Maximum atomic spin moment, density of states near the Fermi level and degree of spin polarisation near the Fermi level in a set of crystals that contain platinum

The maximum atomic spin moment, density of states near the Fermi level and degree of spin polarisation near the Fermi level tabulated here were calculated for 6 crystals that contain platinum. The calculations used LDA (VWN) and were run in FLEUR. Each structure had already been relaxed with PBEsol, and these calculations were performed on the resulting geometries. The mean atomic mass listed here requires no calculation beyond averaging the atomic masses in the formula.

```
crystal             max. spin moment of an atom (μB)  DOS within 0.2 eV of the Fermi level (states/eV per atom)  mean atomic mass (u)  degree of spin polarisation (%)
CoPt2 (I4/mmm)                                 1.909                                                      1.013                   150                               40
CoNiPt2 (Cm)                                   1.830                                                      1.245                   127                               48
MnCoPt2 (P3m1)                                 2.199                                                      2.003                   126                                9
CoPdPt (Imm2)                                  1.953                                                      0.971                   120                               51
Co2Pd5Pt (P4/mmm)                              1.986                                                      1.536                   106                               58
FeCo2Ni4Pt (P-4m2)                             2.635                                                      1.111                    75                               57
```

- At 2.635 μB, the maximum atomic spin moment of FeCo2Ni4Pt exceeds that of every other entry, and at 1.830 μB, the maximum atomic spin moment of CoNiPt2 is below all the rest.
- As a rule, though not without exceptions, the crystals with a higher mean atomic mass are those with a smaller maximum atomic spin moment.
- CoPt2 and CoNiPt2 illustrate an exception: the mean atomic mass of CoPt2 (150 u) is higher than that of CoNiPt2 (127 u), but the maximum atomic spin moment of CoPt2 (1.909 μB) is larger than that of CoNiPt2 (1.830 μB).